## Calculated mean nearest-neighbour distance and band gap of crystals of space group Pc

The table below holds the mean nearest-neighbour distance and band gap of 8 crystals of space group Pc, obtained from PBE calculations performed in SIESTA.

| crystal | mean nearest-neighbour distance (Å) | band gap (eV) |
|---|---|---|
| Na2ZnSiO4 | 1.862 | 3.240 |
| Zn2SiGeN4 | 1.868 | 2.482 |
| Mg2SiGeN4 | 1.882 | 3.105 |
| NbVO4 | 1.945 | 0.000 |
| Zn2GeSnN4 | 1.980 | 0.708 |
| TiWO4 | 2.013 | 0.000 |
| HfTiBC | 2.030 | 0.000 |
| HfMoO4 | 2.055 | 0.000 |

Crystals with a larger mean nearest-neighbour distance tend to have a smaller band gap. The trend does not hold for Mg2SiGeN4 and Zn2SiGeN4. Although the mean nearest-neighbour distance of Mg2SiGeN4 is larger (1.882 Å versus 1.868 Å), its band gap, 3.105 eV, is larger than that of Zn2SiGeN4, 2.482 eV. A mean band gap of 2.942 eV is found for the 3 crystals that contain silicon, against 0.142 eV for all others.